For 8 crystals that contain titanium, we calculated formation energy, volume per atom, Drude plasma energy and c-axis product of resistivity and mean free path with PBEsol as implemented in the unnamed code, and the results are collected below.

```
crystal           formation energy (eV/atom)  volume per atom (Å³)  Drude plasma energy (eV)  c-axis product of resistivity and mean free path (×10⁻¹⁶ Ω m²)
TiVC (R3m)                           -0.5808                 11.71                       4.3                                                           7.579
ZrTiN2 (P-6m2)                       -1.7966                 10.55                       4.4                                                           8.081
TiTa2C3 (I4/mmm)                     -0.8148                 10.63                       6.7                                                           8.403
TiAlCu (I4mm)                        -0.3030                 14.08                       3.8                                                          10.741
TiAlCuRh (P4mm)                      -0.5667                 13.64                       4.4                                                          12.467
TiAl5 (R32)                          -0.2004                 15.98                       4.4                                                          14.157
Ti2GaN (R3m)                         -1.3196                 12.67                       3.6                                                          19.980
HfTiGe (P4/nmm)                      -0.4532                 17.78                       3.7                                                          27.108
```

For the formation energy, the extremes are TiAl5 (-0.2004 eV/atom) and ZrTiN2 (-1.7966 eV/atom). The formation energy and the volume per atom move in the same direction for most of these crystals, with a higher formation energy generally meaning a larger volume per atom. Look at TiVC and Ti2GaN to see that the rule is not strict: TiVC has a higher formation energy (-0.5808 eV/atom against -1.3196 eV/atom), but a smaller volume per atom (11.71 Å³ against 12.67 Å³). A mean formation energy of -0.3567 eV/atom holds for the 3 crystals that contain aluminium, while the rest average -0.9930 eV/atom.